Crystals of space group P-3m1: elastic constant C13 and bulk modulus

We calculated the elastic constant C13 and bulk modulus of 16 crystals of space group P-3m1 with PET-OMat-S, using UPET, and collected the results in the table. You can get the mean atomic mass from the formula alone, without any calculation of the crystal.

<table>
<tr><th>crystal</th><th>mean atomic mass (u)</th><th>C13 (GPa)</th><th>bulk modulus (GPa)</th></tr>
<tr><td>W5Te8</td><td>149.2</td><td>55.9</td><td>67.13</td></tr>
<tr><td>Co6Pd</td><td>65.7</td><td>91.7</td><td>171.23</td></tr>
<tr><td>Mn2NiO3</td><td>36.1</td><td>98.4</td><td>155.47</td></tr>
<tr><td>VMnAs2</td><td>63.9</td><td>102.5</td><td>103.14</td></tr>
<tr><td>Lu2O3</td><td>79.6</td><td>103.7</td><td>157.71</td></tr>
<tr><td>Ti3Fe6Sn2C</td><td>60.7</td><td>107.8</td><td>161.49</td></tr>
<tr><td>Ti2CdSiO6</td><td>33.2</td><td>112.5</td><td>146.12</td></tr>
<tr><td>Al6Co2CuIr3</td><td>76.7</td><td>112.7</td><td>186.64</td></tr>
<tr><td>Co2IrSi6</td><td>53.2</td><td>123.4</td><td>142.01</td></tr>
<tr><td>LuScMn2O6</td><td>42.6</td><td>126.2</td><td>167.95</td></tr>
<tr><td>CoRu4</td><td>92.6</td><td>143.2</td><td>265.76</td></tr>
<tr><td>NiIr2Si6</td><td>68.0</td><td>148.6</td><td>165.14</td></tr>
<tr><td>CoRu2Si6</td><td>47.7</td><td>152.5</td><td>163.11</td></tr>
<tr><td>ZrNbN2</td><td>53.0</td><td>185.2</td><td>247.35</td></tr>
<tr><td>VCo2N3</td><td>35.1</td><td>194.8</td><td>267.16</td></tr>
<tr><td>ZrHf2WN4</td><td>86.0</td><td>195.6</td><td>253.69</td></tr>
</table>

In most cases a crystal with a higher elastic constant C13 than another also has a higher bulk modulus. One pair that goes against it is Co2IrSi6 (elastic constant C13 123.4 GPa, bulk modulus 142.01 GPa) and Co6Pd (elastic constant C13 91.7 GPa, bulk modulus 171.23 GPa). Co2IrSi6 has the higher elastic constant C13, yet its bulk modulus is lower. VCo2N3 has the highest bulk modulus, 267.16 GPa, and W5Te8 the lowest, 67.13 GPa.